### Density and mean nearest-neighbour distance of crystals of space group P4/nmm that contain fluorine

UPET 0.3.1 calculations with PET-MAD-S 1.6 gave the density and mean nearest-neighbour distance of the 13 crystals of space group P4/nmm that contain fluorine in the table. Mean atomic masses come from the chemical formulas, not from the calculations.

```json
[
  {"crystal": "BaCdBiF", "density (g/cm³)": 7.4, "mean nearest-neighbour distance (Å)": 2.83, "mean atomic mass (u)": 119.4},
  {"crystal": "BaCdSbF", "density (g/cm³)": 6.3, "mean nearest-neighbour distance (Å)": 2.80, "mean atomic mass (u)": 97.6},
  {"crystal": "LaTeF", "density (g/cm³)": 6.6, "mean nearest-neighbour distance (Å)": 2.85, "mean atomic mass (u)": 95.2},
  {"crystal": "BaIF", "density (g/cm³)": 5.4, "mean nearest-neighbour distance (Å)": 3.00, "mean atomic mass (u)": 94.4},
  {"crystal": "PbClF", "density (g/cm³)": 7.1, "mean nearest-neighbour distance (Å)": 2.73, "mean atomic mass (u)": 87.2},
  {"crystal": "BaCdAsF", "density (g/cm³)": 6.1, "mean nearest-neighbour distance (Å)": 2.72, "mean atomic mass (u)": 85.9},
  {"crystal": "CaZnBiF", "density (g/cm³)": 6.6, "mean nearest-neighbour distance (Å)": 2.59, "mean atomic mass (u)": 83.4},
  {"crystal": "BaCdPF", "density (g/cm³)": 5.5, "mean nearest-neighbour distance (Å)": 2.67, "mean atomic mass (u)": 74.9},
  {"crystal": "BaAlGeF", "density (g/cm³)": 4.8, "mean nearest-neighbour distance (Å)": 2.62, "mean atomic mass (u)": 64.0},
  {"crystal": "LaSF", "density (g/cm³)": 5.5, "mean nearest-neighbour distance (Å)": 2.71, "mean atomic mass (u)": 63.3},
  {"crystal": "SrBrF", "density (g/cm³)": 4.7, "mean nearest-neighbour distance (Å)": 2.75, "mean atomic mass (u)": 62.2},
  {"crystal": "SrClF", "density (g/cm³)": 4.0, "mean nearest-neighbour distance (Å)": 2.70, "mean atomic mass (u)": 47.4},
  {"crystal": "CaClF", "density (g/cm³)": 3.0, "mean nearest-neighbour distance (Å)": 2.55, "mean atomic mass (u)": 31.5}
]
```

On the whole, the mean nearest-neighbour distance is larger for crystals whose mean atomic mass is higher. An exception: CaZnBiF has a higher mean atomic mass than SrBrF (83.4 u against 62.2 u), yet its mean nearest-neighbour distance is smaller (2.59 Å against 2.75 Å). A further exception is BaCdBiF compared with BaIF. The mean atomic mass of BaCdBiF (119.4 u) is higher than that of BaIF (94.4 u), but its mean nearest-neighbour distance (2.83 Å) is smaller than that of BaIF (3.00 Å). The mean nearest-neighbour distance ranges from 2.55 Å for CaClF to 3.00 Å for BaIF. The mean nearest-neighbour distance increases at each step down the group: BaCdPF 2.67 Å, BaCdAsF 2.72 Å, BaCdSbF 2.80 Å, BaCdBiF 2.83 Å.